Crystals that contain oxygen: band gap on the k-point mesh and maximum atomic spin moment

Below you will find 11 crystals that contain oxygen, together with their band gap on the k-point mesh and maximum atomic spin moment. These numbers were calculated using VASP and r2SCAN. These calculations start from crystal structures that had been relaxed with another method, namely PBE+U. A gap below 0.1 eV counts as zero. Only the mean atomic mass column was not calculated in this way: it is taken from the formula.

| crystal | structure | gap on the k-point mesh (eV) | max. spin moment of an atom (μB) | mean atomic mass (u) |
|---|---|---|---|---|
| Mg6MnNiO8 | P4/mmm | 0.00 | 4.5 | 24.2 |
| Na3Mn2O4 | Fddd | 0.00 | 4.1 | 27.0 |
| FeNiAg2O4 | C2/c | 0.00 | 4.0 | 49.3 |
| YFeRe2O8 | P2/c | 0.00 | 3.7 | 53.8 |
| CaMnCO5 | Cm | 0.00 | 3.3 | 23.4 |
| Sr3ScCrO6 | R-3c | 2.96 | 2.8 | 41.4 |
| KNb3Co2O10 | P4/mmm | 0.18 | 2.7 | 37.2 |
| Mg2CdCo2O5 | P1 | 1.31 | 2.6 | 35.9 |
| Li6Cr2O7 | P2_1/c | 0.39 | 2.0 | 17.2 |
| Nb2ZnNi3O9 | P3c1 | 2.37 | 1.7 | 38.1 |
| NaV3O8 | P2_1/m | 1.75 | 0.0 | 25.3 |

If we pick out the 3 crystals that contain manganese, their average band gap on the k-point mesh is 0.00 eV. For the others, it is 1.12 eV. There is a tendency here: the larger the band gap on the k-point mesh, the smaller the maximum atomic spin moment. It does not hold for every pair. Compared with Li6Cr2O7, Sr3ScCrO6 has the larger band gap on the k-point mesh (2.96 eV against 0.39 eV), yet its maximum atomic spin moment of 2.8 μB is larger than the 2.0 μB of Li6Cr2O7.